Comparing electron affinity, ionisation energy and band gap across films that contain arsenic

We calculated electron affinity, ionisation energy and band gap for 11 films that contain arsenic. The method was PBE0@PBE and the program was GPAW. The results are collected in the table below. Before these calculations, each structure had been relaxed with LDA.

| crystal | crystal structure | film | electron affinity (eV) | ionisation energy (eV) | band gap (eV) |
|---|---|---|---|---|---|
| LiBeAs(001) | P4/nmm | 12.1 Å | 1.4 | 3.837 | 2.42 |
| Al2InAs3(100) | I-4m2 | 4.1 Å | 3.1 | 6.087 | 2.97 |
| Al3GaSbAs3(010) | Cm | 4.1 Å | 3.1 | 6.118 | 2.99 |
| Ga2InAs3(100) | Imm2 | 8.1 Å | 3.3 | 5.637 | 2.32 |
| Ga3AlAs4(010) | Cm | 9.9 Å | 3.4 | 5.913 | 2.56 |
| AlGaSbAs(11-20) | R3m | 8.3 Å | 3.5 | 5.535 | 1.99 |
| In2SbAs(110) | – | 9 Å, As at the surface | 3.6 | 5.353 | 1.79 |
| In5Sb3As2(110) | – | 11 Å, As at the surface | 3.7 | 5.253 | 1.59 |
| ZnGeAs2(110) | I-42d | 7.9 Å | 4.0 | 5.620 | 1.59 |
| B3SbAsP(11-20) | P3m1 | 6.8 Å | 4.1 | 5.696 | 1.60 |
| Al3Sb2As(010) | Imm2 | 6.3 Å | 4.5 | 5.816 | 1.27 |

The band gap is largest for Al3GaSbAs3(010) (2.99 eV) and smallest for Al3Sb2As(010) (1.27 eV). Most crystals with a larger electron affinity have a smaller band gap. This is a tendency, not a strict rule. Al2InAs3(100) and LiBeAs(001) go against this tendency. Al2InAs3(100) has the larger electron affinity of the two (3.1 eV and 1.4 eV), but its band gap of 2.97 eV is larger than that of LiBeAs(001), which is 2.42 eV. The 4 crystals that contain gallium have a mean band gap of 2.46 eV. For the rest, the mean is 1.89 eV.